This step of the workflow collects the density, density of states near the Fermi level, formation energy and volume per atom of 16 crystals that contain hafnium, each calculated with PBE using VASP.

<table>
<tr><th>crystal</th><th>structure</th><th>density (g/cm³)</th><th>DOS within 0.2 eV of the Fermi level (states/eV per atom)</th><th>formation energy (eV/atom)</th><th>volume per atom (Å³)</th></tr>
<tr><td>HfSi4Ge5</td><td>I-4m2</td><td>4.7</td><td>0.2</td><td>0.174</td><td>23.231</td></tr>
<tr><td>ScHfN2F</td><td>P-6m2</td><td>6.7</td><td>0.3</td><td>−1.598</td><td>13.384</td></tr>
<tr><td>Hf2TaNbC4</td><td>C2/m</td><td>11.9</td><td>0.3</td><td>−0.856</td><td>11.828</td></tr>
<tr><td>ZrHfTi3N5</td><td>Imm2</td><td>7.6</td><td>0.4</td><td>−1.711</td><td>10.600</td></tr>
<tr><td>ZrHfSnSe6</td><td>P3m1</td><td>6.2</td><td>0.4</td><td>−0.745</td><td>25.549</td></tr>
<tr><td>Hf2TiN3</td><td>Immm</td><td>11.2</td><td>0.4</td><td>−1.738</td><td>11.079</td></tr>
<tr><td>HfNbIn2Si2</td><td>P-3m1</td><td>8.3</td><td>0.4</td><td>0.130</td><td>18.645</td></tr>
<tr><td>HfTiRuN3</td><td>P3m1</td><td>9.8</td><td>0.4</td><td>−0.965</td><td>10.386</td></tr>
<tr><td>HfW2CN2</td><td>I4/mmm</td><td>14.8</td><td>0.5</td><td>−0.297</td><td>10.972</td></tr>
<tr><td>ZrHfTiSe6</td><td>P3m1</td><td>6.8</td><td>0.5</td><td>−0.913</td><td>21.567</td></tr>
<tr><td>Hf2TaVSi4</td><td>Pmmm</td><td>9.1</td><td>0.5</td><td>−0.312</td><td>16.002</td></tr>
<tr><td>HfPdWSi</td><td>Pmmm</td><td>12.8</td><td>0.6</td><td>−0.286</td><td>16.096</td></tr>
<tr><td>Hf2Mo2C3</td><td>R3m</td><td>10.9</td><td>0.6</td><td>−0.437</td><td>12.776</td></tr>
<tr><td>HfWSe5</td><td>I4mm</td><td>4.4</td><td>0.6</td><td>−0.236</td><td>40.666</td></tr>
<tr><td>HfNb2O6</td><td>C222</td><td>3.6</td><td>0.6</td><td>−2.609</td><td>23.794</td></tr>
<tr><td>Hf3Co3Si2Ge</td><td>P-62m</td><td>10.5</td><td>0.6</td><td>−0.732</td><td>14.742</td></tr>
</table>

As a general tendency, the volume per atom and the density move in opposite directions: crystals whose volume per atom is larger usually have a lower density. One exception is HfPdWSi compared with ZrHfTi3N5: its volume per atom is larger, 16.096 Å³ against 10.600 Å³, but its density of 12.8 g/cm³ is higher than the 7.6 g/cm³ of ZrHfTi3N5.

With a mean atomic mass of 124.2 u against 48.3 u for ZrHfTi3N5, the atoms of HfPdWSi are heavier on average. This is why HfPdWSi is the denser of the two even though its volume per atom is larger, since density is the mean atomic mass divided by the volume per atom. The comparison of Hf2TaNbC4 with HfTiRuN3 gives a further exception. Although Hf2TaNbC4 reaches a larger volume per atom of 11.828 Å³, compared with 10.386 Å³ for HfTiRuN3, its density (11.9 g/cm³) is higher than that of HfTiRuN3 (9.8 g/cm³). The atoms of Hf2TaNbC4 take up more room than those of HfTiRuN3, yet Hf2TaNbC4 is denser. The reason is the mean atomic mass, which is 84.9 u for Hf2TaNbC4 and 61.6 u for HfTiRuN3. Since density is this mass divided by the volume per atom, the heavier atoms outweigh the larger volume.